**Densities of states near the Fermi level for a set of crystals that contain silicon**

For 11 crystals that contain silicon, the table gives densities of states near the Fermi level as calculated with vdW-DF-C09 in SIESTA. Relaxation of the structures was done separately, with PBE. The mean atomic mass needs no calculation beyond the formula.

| crystal | DOS within 0.2 eV of the Fermi level (states/eV per atom) | mean atomic mass (u) |
|---|---|---|
| MoSi3C4 (P3m1) | 0.170 | 28.5 |
| TiSi2 (Fddd) | 0.368 | 34.7 |
| TiSi2 (Cmcm) | 0.267 | 34.7 |
| CoNiRuSi6 (P3m1) | 0.383 | 43.0 |
| CoNiSi2 (Pmn2_1) | 0.356 | 43.4 |
| TiSiGe (C2/c) | 0.371 | 49.5 |
| SrAg2Si2 (I4/mmm) | 0.294 | 71.9 |
| WSi2 (I4/mmm) | 0.085 | 80.0 |
| CoNi2Ir3Si3 (P3m1) | 0.930 | 93.0 |
| Pt4Si3Ge3 (P-6m2) | 0.353 | 108.2 |
| Pt4Si3Sn3 (P-6m2) | 0.335 | 122.1 |

The density of states near the Fermi level is highest for CoNi2Ir3Si3 and lowest for WSi2, at 0.930 states/eV per atom and 0.085 states/eV per atom. The mean atomic mass does not follow the density of states near the Fermi level in any clear way here. For CoNiSi2, density of states near the Fermi level 0.356 states/eV per atom and mean atomic mass 43.4 u, for Pt4Si3Ge3, 0.353 states/eV per atom and 108.2 u: close in density of states near the Fermi level, clearly apart in mean atomic mass. For the 3 crystals that contain nickel, the mean density of states near the Fermi level is 0.556 states/eV per atom. For the rest it is 0.280 states/eV per atom.